## Computed maximum gap near the Fermi level and substitution energy for a set of point defects in crystals that contain platinum

All entries in the table below, the maximum gap near the Fermi level and substitution energy of 9 point defects in crystals that contain platinum, are results of calculations with r2SCAN performed in GPAW.

| crystal | crystal structure | defect | max. gap near the Fermi level (eV) | substitution energy (eV) |
|---|---|---|---|---|
| Rb2PtCl6 | Fm-3m | Cs-doped, cell of 36 atoms | 2.16 | -0.115 |
| Pt3Se4S2 | – | Te-doped, sheet, cell of 27 atoms | 1.44 | 0.149 |
| KPt2S3 | R-3m | Se-doped, cell of 24 atoms | 1.34 | 0.188 |
| PtSe2 | – | Hf-doped, sheet, cell of 36 atoms | 1.29 | -2.763 |
| PtP2 | Pa-3 | As-doped, cell of 48 atoms | 1.23 | 0.426 |
| Rb2PtCl4 | P4/mmm | Au-doped, cell of 28 atoms | 0.92 | 0.802 |
| ScPtSb | half-Heusler | Au-doped, cell of 24 atoms | 0.62 | 2.137 |
| PtSnSe4 | Imma | In-doped, cell of 24 atoms | 0.60 | 0.206 |
| PtS | P4_2/mmc | In-doped, cell of 32 atoms | 0.32 | 0.243 |

The substitution energy and the maximum gap near the Fermi level broadly run against each other: where the substitution energy is higher, the maximum gap near the Fermi level is usually smaller. A counterexample is provided by Te-doped Pt3Se4S2 and Hf-doped PtSe2. With a substitution energy of 0.149 eV, Te-doped Pt3Se4S2 lies above Hf-doped PtSe2 at -2.763 eV, but its maximum gap near the Fermi level, at 1.44 eV, is larger than the 1.29 eV found for Hf-doped PtSe2. Another case is As-doped PtP2 compared with In-doped PtSnSe4. Although As-doped PtP2 has a higher substitution energy (0.426 eV versus 0.206 eV), its maximum gap near the Fermi level (1.23 eV) is larger than that of In-doped PtSnSe4 (0.60 eV). Of the crystals in the table, Cs-doped Rb2PtCl6 has the largest maximum gap near the Fermi level, at 2.16 eV, and In-doped PtS the smallest, at 0.32 eV.